## Calculated band gaps for crystals of space group C2 that contain oxygen

Entries: 10 crystals of space group C2 that contain oxygen. Columns: band gaps, as calculated with PBEsol in GPAW. The mean atomic mass is not a calculated result. It follows from the formula.

| crystal | band gap (eV) | mean atomic mass (u) |
|---|---|---|
| Ta2ZnO6 | 3.818 | 58.1 |
| La2TaNbO8 | 3.732 | 56.6 |
| LuYGe2O7 | 3.838 | 47.4 |
| Mg2Zn3HgO6 | 0.593 | 45.1 |
| MgZn4CdO6 | 0.697 | 41.2 |
| Na4IrRuO6 | 0.162 | 40.1 |
| CsAlSiO4 | 4.598 | 36.0 |
| GeO2 | 3.481 | 34.9 |
| MgZnO2 | 1.837 | 30.4 |
| NaCuH2O2 | 1.938 | 20.1 |

The band gap is largest for CsAlSiO4 and smallest for Na4IrRuO6, at 4.598 eV and 0.162 eV. Knowing the band gap of a crystal here says little about its mean atomic mass. Averaged over the 3 crystals that contain magnesium, the band gap is 1.042 eV, against 3.081 eV for the remaining ones.